Density of states near the Fermi level, work function and mean nearest-neighbour distance of films with (100) faces

This table covers 7 films with (100) faces. The columns give density of states near the Fermi level, work function and mean nearest-neighbour distance, calculated with PBEsol in VASP.

```
crystal       crystal structure                    film  DOS within 0.2 eV of the Fermi level (states/eV per atom)  work function (eV)  mean nearest-neighbour distance (Å)
ZrHfC2(100)              P4/nmm                   8.2 Å                                                       0.42                 3.7                               2.2412
CoMo2S4(100)               C2/m                  11.0 Å                                                       0.58                 3.9                               2.2527
CrP2(100)                  C2/m                   3.5 Å                                                       0.72                 4.7                               2.2687
CoNiSi4(100)                  –  8 Å, Co at the surface                                                       0.41                 5.0                               2.2942
InNi2Sb(100)             Pmn2_1                   5.7 Å                                                       0.61                 4.6                               2.5283
MoAs2(100)               I4/mmm                   8.4 Å                                                       0.78                 4.4                               2.6229
PtBi2(100)               I4/mmm                  10.2 Å                                                       0.27                 4.4                               2.8078
```

The density of states near the Fermi level is highest for MoAs2(100) (0.78 states/eV per atom) and lowest for PtBi2(100) (0.27 states/eV per atom). The work function varies without clear relation to the density of states near the Fermi level.